Comparing density of states near the Fermi level, maximum zone-centre phonon frequency without LO shift, c-axis Drude plasma energy and minimum optical phonon frequency across crystals that contain copper

The table lists the density of states near the Fermi level, maximum zone-centre phonon frequency without LO shift, c-axis Drude plasma energy and minimum optical phonon frequency of 9 crystals that contain copper. We calculate all values with PBEsol in the unnamed code.

```
crystal,DOS within 0.2 eV of the Fermi level (states/eV per atom),"max. phonon at Γ, no LO shift (cm⁻¹)",c-axis Drude plasma energy (eV),min. optical phonon at Γ (cm⁻¹)
NbAlCoCu (P4mm),0.62,330.23,3.09,152
Al3NiCuIr (P4mm),0.23,404.55,3.12,108
NbCuPtRu (P4mm),0.33,234.31,3.25,129
NiCuRu (P3m1),1.14,276.10,5.16,115
AlCuAgIr (P3m1),0.40,378.53,5.83,63
AlCuPt (P3m1),0.45,349.18,7.70,87
CuAgSn2 (P3m1),0.44,189.24,8.34,32
CuAg3 (I4/mmm),0.28,192.73,9.08,111
InCuAu2 (I4/mmm),0.28,163.17,9.19,67
```

Of all the crystals here, InCuAu2 shows the highest c-axis Drude plasma energy, at 9.19 eV, while NbAlCoCu shows the lowest c-axis Drude plasma energy, at 3.09 eV. Crystals with a higher maximum zone-centre phonon frequency without LO shift tend to have a lower c-axis Drude plasma energy. AlCuPt does not follow this trend. Its maximum zone-centre phonon frequency without LO shift is higher than that of NbCuPtRu (349.18 cm⁻¹ against 234.31 cm⁻¹), but its c-axis Drude plasma energy is higher (7.70 eV against 3.25 eV). The mean c-axis Drude plasma energy is 7.75 eV for the 3 crystals that contain silver, compared with 5.25 eV for the rest of the table.